### Table of minimum direct gaps for crystals of space group Imm2

Below you find the minimum direct gaps of 10 crystals of space group Imm2. None of these values were measured. They were calculated with PBEsol in GPAW. Keep in mind how the structures were prepared. They were relaxed earlier with r2SCAN. The mean atomic mass is not a calculated result. It follows directly from the chemical formula.

| crystal | minimum direct gap (eV) | mean atomic mass (u) |
|---|---|---|
| Al2In3Sb5 | 0.2 | 101 |
| Cd3SeS2 | 0.7 | 80 |
| Al2InSb3 | 0.7 | 89 |
| B3SbAs2 | 1.4 | 51 |
| Si3Ge3N8 | 2.1 | 30 |
| SrCaSn2O6 | 2.2 | 46 |
| ZrHfTi2O8 | 2.5 | 41 |
| NaNO2 | 2.5 | 17 |
| BaSrZr2O6 | 3.3 | 50 |
| SrCaZr2O6 | 3.7 | 41 |

Let us start with the minimum direct gap. SrCaZr2O6 has the largest minimum direct gap in the table, at 3.7 eV. Al2In3Sb5 has the smallest, at 0.2 eV. A pattern appears when we sort by mean atomic mass. As the mean atomic mass becomes higher, the minimum direct gap mostly becomes smaller. Some crystals may break the pattern. Not every crystal follows this trend. Compare BaSrZr2O6 with Si3Ge3N8. BaSrZr2O6 has the higher mean atomic mass of the two, 50 u against 30 u. Yet its minimum direct gap is larger, 3.3 eV against 2.1 eV. B3SbAs2 and BaSrZr2O6 make an instructive pair. The mean atomic mass is 51 u for B3SbAs2 and 50 u for BaSrZr2O6. The minimum direct gap, however, is 1.4 eV for B3SbAs2 and 3.3 eV for BaSrZr2O6. Now split the table into two groups. 5 crystals contain oxygen. Their mean minimum direct gap is 2.8 eV. The remaining crystals have a mean minimum direct gap of 1.0 eV.